The table below gives the volume per atom and density of 12 crystals of space group I4/mmm, calculated with PBE in the unnamed plane-wave code. Unlike the other values, the mean atomic mass is fixed by the formula and was not calculated.

```
crystal,volume per atom (Å³),mean atomic mass (u),density (g/cm³)
InTe2,32.5,123,6.30
NbTlTe4,36.7,135,6.10
In,27.4,115,6.96
WSi4B,14.6,51,5.84
Mg3Te2O,27.2,57,3.50
Ti2RuC3,10.0,39,6.43
P,15.2,31,3.39
YSe3,24.1,81,5.62
TaGa2,16.6,107,10.67
ZrHf2,22.5,149,11.01
ZrAl2N3,10.1,31,5.13
Be2Sb,16.4,47,4.71
```

The values of density span the interval between P, with 3.39 g/cm³, and ZrHf2, with 11.01 g/cm³. Crystals with a higher mean atomic mass tend to have a higher density as well.

One departure from the tendency involves YSe3 and Ti2RuC3. Although YSe3 has the higher mean atomic mass of the two, at 81 u against 39 u, its density of 5.62 g/cm³ is lower than the 6.43 g/cm³ of Ti2RuC3. The lower density of YSe3 compared with Ti2RuC3, despite its heavier atoms, comes from its larger volume per atom, 24.1 Å³ as opposed to 10.0 Å³. Density is mean atomic mass over volume per atom.